Calculated mean nearest-neighbour distance, Drude plasma energy, Fermi velocity and product of resistivity and mean free path for crystals that contain nickel

We ran PBE calculations in VASP 6.6.1 on 10 crystals that contain nickel, and the table shows the resulting mean nearest-neighbour distance, Drude plasma energy, Fermi velocity and product of resistivity and mean free path.

| crystal | structure | mean nearest-neighbour distance (Å) | Drude plasma energy (eV) | mean Fermi velocity (×10⁵ m/s) | resistivity × mean free path (×10⁻¹⁶ Ω m²) |
|---|---|---|---|---|---|
| Mn2CoNi | P4/mmm | 2.50 | 4.414 | 2.66 | 10.5 |
| Al2NiCu | Heusler | 2.54 | 7.116 | 10.09 | 9.9 |
| MnCo2Ni | P4mm | 2.46 | 4.448 | 2.06 | 7.3 |
| NiCu2Pt | Cmmm | 2.61 | 5.558 | 2.70 | 7.2 |
| NbAlNiCu | P4mm | 2.55 | 6.171 | 4.36 | 6.9 |
| NiCuRu | P3m1 | 2.54 | 5.876 | 2.94 | 6.3 |
| CoNiRu2 | P3m1 | 2.53 | 5.717 | 3.00 | 6.2 |
| MnFe2Ni | P4mm | 2.43 | 5.308 | 2.68 | 5.9 |
| Ni2Pt | Immm | 2.58 | 6.157 | 2.61 | 5.4 |
| MnFe2Ni | P2/m | 2.47 | 5.441 | 2.25 | 5.3 |

There is a general tendency for the Fermi velocity to be higher in crystals whose Drude plasma energy is higher, with some exceptions. One exception to this is Ni2Pt, which has a higher Drude plasma energy than NiCu2Pt (6.157 eV against 5.558 eV), yet its Fermi velocity of 2.61 ×10⁵ m/s is lower than the 2.70 ×10⁵ m/s of NiCu2Pt. Al2NiCu shows the highest Fermi velocity in this set, 10.09 ×10⁵ m/s, and MnCo2Ni the lowest, 2.06 ×10⁵ m/s. Splitting the table helps here: the 4 crystals that contain copper reach a mean Fermi velocity of 5.02 ×10⁵ m/s, and the remaining ones 2.54 ×10⁵ m/s.